# Table of distance to the site's neighbours, maximum gap near the Fermi level and change in volume per atom: tellurium-doped crystals

This table holds calculated distance to the site's neighbours, maximum gap near the Fermi level and change in volume per atom for 10 tellurium-doped crystals. The calculations were done in GPAW 26.7.0 at the PBE level.

```json
[
  {"crystal": "KBr", "crystal structure": "R-3m", "defect": "Te-doped, −2.4% biaxial strain in the (111) plane, cell of 32 atoms", "mean distance to neighbours (Å)": 3.4504, "max. gap near the Fermi level (eV)": 3.06, "change in volume (%)": 1.52},
  {"crystal": "CsBr", "crystal structure": "I4/mmm", "defect": "Te-doped, −1.5% biaxial strain in the (001) plane, cell of 32 atoms", "mean distance to neighbours (Å)": 3.7822, "max. gap near the Fermi level (eV)": 3.04, "change in volume (%)": 0.76},
  {"crystal": "SrI2", "crystal structure": "Pnma", "defect": "Te-doped, cell of 24 atoms", "mean distance to neighbours (Å)": 3.3148, "max. gap near the Fermi level (eV)": 2.80, "change in volume (%)": 0.34},
  {"crystal": "CsK3Br4", "crystal structure": "Im-3m", "defect": "Te-doped, cell of 32 atoms", "mean distance to neighbours (Å)": 3.6936, "max. gap near the Fermi level (eV)": 2.71, "change in volume (%)": 1.62},
  {"crystal": "TlI", "crystal structure": "rock salt", "defect": "Te-doped, cell of 32 atoms", "mean distance to neighbours (Å)": 3.3576, "max. gap near the Fermi level (eV)": 1.83, "change in volume (%)": -2.13},
  {"crystal": "NaAgCl2", "crystal structure": "P2/m", "defect": "Te-doped, cell of 24 atoms", "mean distance to neighbours (Å)": 2.9015, "max. gap near the Fermi level (eV)": 1.52, "change in volume (%)": 4.88},
  {"crystal": "Al5AsP4", "crystal structure": "I-4", "defect": "Te-doped, cell of 40 atoms", "mean distance to neighbours (Å)": 2.6963, "max. gap near the Fermi level (eV)": 1.49, "change in volume (%)": 0.80},
  {"crystal": "AlP", "crystal structure": "Imm2", "defect": "Te-doped, +0.8% biaxial strain in the (110) plane, cell of 32 atoms", "mean distance to neighbours (Å)": 2.7055, "max. gap near the Fermi level (eV)": 1.28, "change in volume (%)": 0.92},
  {"crystal": "BP", "crystal structure": "wurtzite", "defect": "Te-doped, cell of 36 atoms", "mean distance to neighbours (Å)": 2.2003, "max. gap near the Fermi level (eV)": 1.09, "change in volume (%)": 2.55},
  {"crystal": "AlGa2As3", "crystal structure": "Imm2", "defect": "Te-doped, cell of 30 atoms", "mean distance to neighbours (Å)": 2.7354, "max. gap near the Fermi level (eV)": 0.52, "change in volume (%)": 2.89}
]
```

No crystal in the table exceeds the distance to the site's neighbours of Te-doped CsBr, which is 3.7822 Å, and none falls below that of Te-doped BP, which is 2.2003 Å. As a rule, the maximum gap near the Fermi level is larger where the distance to the site's neighbours is larger, though the rule is not strict. The tendency does not hold for Te-doped AlGa2As3 and Te-doped Al5AsP4. With 2.7354 Å against 2.6963 Å, Te-doped AlGa2As3 has the larger distance to the site's neighbours, but with 0.52 eV against 1.49 eV, its maximum gap near the Fermi level is smaller. If we separate the 3 crystals that contain bromine from the rest, their mean distance to the site's neighbours is 3.6421 Å, against 2.8445 Å for the rest.